Calculations with PET-OMAD-S+D3(BJ) in UPET gave bulk modulus, longitudinal speed of sound and elastic constant C33 for 15 crystals that contain silicon. The table collects the results.

| crystal | structure | bulk modulus (GPa) | longitudinal speed of sound (km/s) | C33 (GPa) |
|---|---|---|---|---|
| Zn2SiGeAs4 | I-4 | 74.07 | 5.0 | 108.1 |
| HfSiC2 | P6_3mc | 176.24 | 5.8 | 272.6 |
| Ru4Si3Ge | R3 | 213.06 | 6.1 | 369.1 |
| Zn2SiGeP4 | I-4 | 91.22 | 6.3 | 134.1 |
| Mg4SiSn3N8 | P3m1 | 134.29 | 6.5 | 200.9 |
| ZrSiC2 | R3m | 166.55 | 7.2 | 337.0 |
| Mg2SiSnN4 | I-4 | 154.24 | 7.4 | 174.8 |
| Zr2SiN4 | I-42d | 185.72 | 7.5 | 323.2 |
| ZnSiN2 | P3m1 | 191.17 | 8.0 | 408.9 |
| ZnSiN2 | R-3m | 265.12 | 8.3 | 551.7 |
| Ti3Si3N8 | P-6 | 176.78 | 8.4 | 356.1 |
| TiSiC2 | P6_3mc | 187.21 | 8.9 | 294.0 |
| TiSiC2 | P3m1 | 188.81 | 9.0 | 354.2 |
| Si3Ge3N8 | R-3m | 270.12 | 10.0 | 636.5 |
| LiAlSi2N4 | I-4 | 190.41 | 10.4 | 263.8 |

The bulk modulus is highest for Si3Ge3N8 (270.12 GPa). It is lowest for Zn2SiGeAs4 (74.07 GPa). The table shows a tendency. As the elastic constant C33 grows, the bulk modulus mostly grows as well. One exception is ZrSiC2. Its elastic constant C33 of 337.0 GPa exceeds the 263.8 GPa of LiAlSi2N4. Its bulk modulus, 166.55 GPa, is nevertheless lower than the 190.41 GPa of LiAlSi2N4.